We calculated the Young's modulus and lattice parameter a of 7 crystals of space group P-42m that contain phosphorus with GFN1-xTB in tblite 0.8.0. The results are collected in the table below.

```
crystal    Young's modulus (GPa)   a (Å)
B4As2PN                    358.1  4.4573
B4SbAs2P                   271.9  4.7725
Al4As2PN                    77.1  5.3423
Al4SbAs2P                   67.9  5.6265
Al4SbAsP2                   62.9  5.6328
In4AsP2N                    53.5  5.7892
Ga4SbAsP2                   77.1  5.8042
```

Of all crystals in the table, Ga4SbAsP2 has the largest lattice parameter a and B4As2PN the smallest. In general, the Young's modulus is lower where the lattice parameter a is larger, although there are exceptions. The tendency does not hold for Ga4SbAsP2 and Al4SbAsP2. For Ga4SbAsP2, the lattice parameter a is 5.8042 Å and the Young's modulus is 77.1 GPa. For Al4SbAsP2, they are 5.6328 Å and 62.9 GPa. So Ga4SbAsP2 has the larger lattice parameter a but the higher Young's modulus.